So what we're looking at is volume per atom, band gap, formation energy and density for 6 crystals of space group I-42d that contain sulfur, all calculated with N12 in VASP 6.6.1.

```
crystal,volume per atom (Å³),band gap (eV),formation energy (eV/atom),density (g/cm³)
AlAuS2,20.295,1.2,-0.48,5.9
Hg2SeS,27.607,0.0,-0.13,7.7
AlAgS2,20.595,2.4,-0.66,4.0
Cd2SeS,26.549,0.9,-0.54,5.3
Zn2SeS,20.789,2.0,-0.70,4.8
CuInS2,20.787,0.5,-0.44,4.8
```

For formation energy, the two ends are Hg2SeS at -0.13 eV/atom and Zn2SeS at -0.70 eV/atom. A crystal with a higher formation energy here usually has a smaller band gap, though it isn't a strict rule. Not every crystal fits, though. AlAuS2 has a formation energy of -0.48 eV/atom against -0.54 eV/atom for Cd2SeS, but its band gap, at 1.2 eV, is larger than the 0.9 eV of Cd2SeS. Look at Zn2SeS -0.70 eV/atom, Cd2SeS -0.54 eV/atom, Hg2SeS -0.13 eV/atom. Going down the group, the formation energy rises every time.